## Table of electron affinity and surface energy for films with (010) faces

This table lists the electron affinity and surface energy of 13 films with (010) faces. All values were calculated with WC in SIESTA 5.4.2.

```
crystal,crystal structure,film,electron affinity (eV),surface energy (J/m²)
SnSiO4(010),Cmmm,9.7 Å,6.07,1.369
Cd2Ag3BiO6(010),C2/m,5.1 Å,5.11,0.662
Al3As2P(010),Imm2,6.0 Å,5.01,0.919
Ta3N5(010),Cmcm,10.2 Å,4.72,1.648
Cu2SnTe3(010),Imm2,6.4 Å,4.59,0.410
ZnCu2GeSe2S2(010),Pmn2_1,13.2 Å,4.44,0.247
LiAg2Br3(010),Cmmm,8.4 Å,3.90,0.203
Sn2Sb2Se5(010),Cm,5.9 Å,3.67,0.183
Cd4PbS5(010),C2/m,3.9 Å,3.53,0.488
PbCO3(010),Pnma,10.3 Å,3.33,0.539
YScO3(010),P2_1/m,3.7 Å,1.31,1.170
KNa2Cl3(010),Immm,11.8 Å,0.97,0.155
CaO2(010),C2/c,5.3 Å,0.89,1.518
```

The electron affinity spans a range from 0.89 eV for CaO2(010) to 6.07 eV for SnSiO4(010). Sort the crystals by the electron affinity, and the surface energy shows no clear pattern. Among the crystals that contain tin, 3 in all, the mean electron affinity is 4.78 eV. Among the others it is 3.32 eV.